# The density, effective hole mass and effective electron mass of crystals that contain selenium

The table lists the density, effective hole mass and effective electron mass of 7 crystals that contain selenium, calculated with r2SCAN in the unnamed plane-wave code.

| crystal | structure | density (g/cm³) | hole mass (mₑ) | electron mass (mₑ) |
|---|---|---|---|---|
| CdHgSnSe3 | P3m1 | 5.79 | 0.57 | 0.161 |
| Ca3SnSe4 | Pmmm | 4.32 | 0.26 | 0.166 |
| AlCu2BSe4 | I-4 | 5.20 | 0.50 | 0.161 |
| Mg2PbTe2Se | Cm | 4.76 | 0.77 | 0.587 |
| AlGaCdSe4 | I-4 | 4.78 | 0.97 | 0.186 |
| ZnAg2SiSe2S2 | C2 | 4.94 | 1.03 | 0.183 |
| Mg2Zn2HgSe5 | I-4m2 | 5.06 | 0.42 | 0.151 |

CdHgSnSe3 shows the highest density in the table (5.79 g/cm³), while Ca3SnSe4 shows the lowest density (4.32 g/cm³). Crystals with a larger effective electron mass generally have a lower density. Take AlGaCdSe4 and Ca3SnSe4. The effective electron mass of AlGaCdSe4 is larger, 0.186 mₑ against 0.166 mₑ, but its density, 4.78 g/cm³, is higher than that of Ca3SnSe4, 4.32 g/cm³. Calculations of this kind do not establish whether all of these crystals can be synthesized, and some of them exist only as theoretical structures.